**Results: density of states near the Fermi level and lattice parameter c for crystals of space group P-6**

For 8 crystals of space group P-6 I calculated the density of states near the Fermi level and lattice parameter c with PBE, using CP2K 2026.2. The results are in the table.

| crystal | DOS within 0.2 eV of the Fermi level (states/eV per atom) | c (Å) |
|---|---|---|
| TiPt6Si2 | 0.234 | 3.48 |
| TaWMoP3 | 0.332 | 3.23 |
| Ta2NbP3 | 0.402 | 3.24 |
| TaVMoP3 | 0.496 | 3.22 |
| Ni3Ir3Si2Ge | 0.578 | 3.69 |
| MgHgPbSe3 | 0.590 | 3.64 |
| Ta3Co3SiGe2 | 0.770 | 3.69 |
| Ti3Co3SiGe2 | 0.821 | 3.76 |

Ti3Co3SiGe2 has the highest density of states near the Fermi level in the table, 0.821 states/eV per atom, and TiPt6Si2 has the lowest density of states near the Fermi level, 0.234 states/eV per atom. On the whole, the lattice parameter c is larger where the density of states near the Fermi level is higher. I note TaVMoP3 against TiPt6Si2 as an exception: the density of states near the Fermi level is 0.496 states/eV per atom vs. 0.234 states/eV per atom, so the density of states near the Fermi level of TaVMoP3 is higher, while its lattice parameter c, 3.22 Å, is smaller than the 3.48 Å I get for TiPt6Si2. The 3 crystals that contain germanium have a mean density of states near the Fermi level of 0.723 states/eV per atom, the others one of 0.411 states/eV per atom.